Films with (110) faces that contain oxygen: surface energy and mean nearest-neighbour distance

The table below lists the surface energy and mean nearest-neighbour distance of 10 films with (110) faces that contain oxygen, all calculated with MACE-MPA-0 in MACE.

| crystal | crystal structure | film | surface energy (J/m²) | mean nearest-neighbour distance (Å) |
|---|---|---|---|---|
| Nb2O5(110) | C2/m | 3.7 Å | 0.579 | 1.865 |
| Mg3ZnO4(110) | P4/mmm | 8.5 Å | 0.701 | 2.122 |
| HfVO4(110) | I4_1md | 4.7 Å | 0.842 | 1.857 |
| GeSnO4(110) | I4_1md | 4.7 Å | 0.848 | 1.886 |
| ScTaO4(110) | I4_1md | 9.5 Å | 0.963 | 1.946 |
| ZrSiO4(110) | I4_1/amd | 9.4 Å | 1.110 | 1.732 |
| HfSiO4(110) | F-43m | 8.7 Å | 1.436 | 1.678 |
| IrO2(110) | Pa-3 | 3.4 Å | 1.482 | 1.916 |
| Hf2TiC2O(110) | I4/mmm | 9.1 Å | 1.753 | 2.142 |
| MgO(110) | rock salt | 22.3 Å | 1.960 | 2.092 |

The highest surface energy in the table belongs to MgO(110) (1.960 J/m²), and the lowest to Nb2O5(110) (0.579 J/m²). No clear relation between the mean nearest-neighbour distance and the surface energy is apparent in this table.